We calculated band gap, volume per atom and density for 8 crystals that contain oxygen with r2SCAN+D4 in the unnamed plane-wave code, and the results are collected in the table below. Unlike the other columns, mean atomic mass follows from the chemical formula alone.

```
crystal         structure  band gap (eV)  mean atomic mass (u)  volume per atom (Å³)  density (g/cm³)
CuSiO3             Pmn2_1            0.0                 27.93                 11.83            3.919
PH20C20S12O4F6        P-1            0.0                 13.56                 11.79            1.909
SrCu2O3              Pmmn            0.0                 43.78                 13.04            5.575
Li3InO2              Cmme            0.0                 27.94                 13.89            3.339
LiAgBi2O6              R3            0.0                 62.88                 13.46            7.757
Bi2SeO2            I4/mmm            0.9                105.79                 18.38            9.556
Cu4SO               P-43m            1.4                 50.37                 15.64            5.349
Mg3ZnO4             Pm-3m            3.1                 25.29                  9.34            4.497
```

In most cases a higher mean atomic mass goes along with a higher density. The trend breaks for Li3InO2 and Mg3ZnO4. With 27.94 u against 25.29 u, the mean atomic mass of Li3InO2 is higher, while its density of 3.339 g/cm³ is lower than the 4.497 g/cm³ of Mg3ZnO4. The lower density of Li3InO2 comes entirely from the space its atoms take up. Its volume per atom is 13.89 Å³, against 9.34 Å³ for Mg3ZnO4, which more than cancels the heavier atoms. The density is highest for Bi2SeO2, at 9.556 g/cm³, and lowest for PH20C20S12O4F6, at 1.909 g/cm³.